# A comparison of mean nearest-neighbour distance and density for crystals of space group R3m

The 12 crystals of space group R3m in the table below are compared by their mean nearest-neighbour distance and density, which were computed with MACE at the MACE-MPA-0 level. While the other values come from the calculations, the mean atomic mass is fixed by the formula of each crystal.

| crystal | mean atomic mass (u) | mean nearest-neighbour distance (Å) | density (g/cm³) |
|---|---|---|---|
| CoNiSi2P2 | 39 | 2.32 | 4.963 |
| Al2CuAg | 56 | 2.66 | 6.018 |
| AgAuSeS | 104 | 2.46 | 6.913 |
| MgMnSe2 | 59 | 2.57 | 3.678 |
| TiMo2Si2C5 | 36 | 1.95 | 4.937 |
| B12SbP | 20 | 1.81 | 3.420 |
| YbTlSeS | 122 | 2.90 | 7.865 |
| NaNbO3 | 33 | 2.03 | 4.147 |
| AlNi2AuSb2 | 97 | 2.57 | 8.834 |
| Ga2In3Sb4P | 100 | 2.67 | 5.286 |
| InCuAsCl | 72 | 2.48 | 4.622 |
| Nb2Co7Mo4 | 76 | 2.49 | 9.649 |

- Of all the crystals in the table, YbTlSeS has the largest mean nearest-neighbour distance at 2.90 Å, while B12SbP has the smallest mean nearest-neighbour distance at 1.81 Å.
- There is a tendency in the table for a larger mean nearest-neighbour distance to go together with a higher mean atomic mass, even if not every crystal fits it.
- An example that breaks the trend is Al2CuAg, whose mean nearest-neighbour distance of 2.66 Å is larger than the 2.46 Å of AgAuSeS, but whose mean atomic mass of 56 u is lower than the 104 u of AgAuSeS.
- Although the mean nearest-neighbour distance of Al2CuAg (2.66 Å) is almost equal to that of Ga2In3Sb4P (2.67 Å), the two crystals differ clearly in mean atomic mass, with 56 u and 100 u.